This table holds the densities that I calculated for 8 crystals that contain platinum. The calculations were done with r2SCAN+rVV10 in the unnamed plane-wave code. Unlike the other values, the mean atomic mass follows from the formula alone.

\begin{tabular}{lrrr}
\hline
crystal & structure & density (g/cm³) & mean atomic mass (u) \\
\hline
PtSe2 & P6\_3/mmc & 9.30 & 118 \\
PtSe2 & 2H-MoS2 type & 9.33 & 118 \\
BaPtSb & P-6m2 & 8.58 & 151 \\
PtSe2 & CdI2 type & 9.25 & 118 \\
PtS2 & R3m & 8.06 & 86 \\
TiPtF6 & R-3m & 6.84 & 45 \\
PtS2 & P6\_3mc & 7.43 & 86 \\
PtS2 & CdI2 type & 7.68 & 86 \\
\hline
\end{tabular}

I find the highest density for PtSe2 (2H-MoS2 type) (9.33 g/cm³) and the lowest for TiPtF6 (6.84 g/cm³). In most cases I see a higher mean atomic mass go along with a higher density. An exception is PtSe2 (P6_3/mmc): its density (9.30 g/cm³) is higher than that of BaPtSb (8.58 g/cm³), yet its mean atomic mass (118 u) is lower than that of BaPtSb (151 u). I find BaPtSb less dense than PtSe2 (P6_3/mmc) despite its heavier atoms. The volume per atom explains it: 29.31 Å³ against 21.01 Å³. Density is mean atomic mass over volume per atom, so the larger volume of BaPtSb more than offsets its heavier atoms.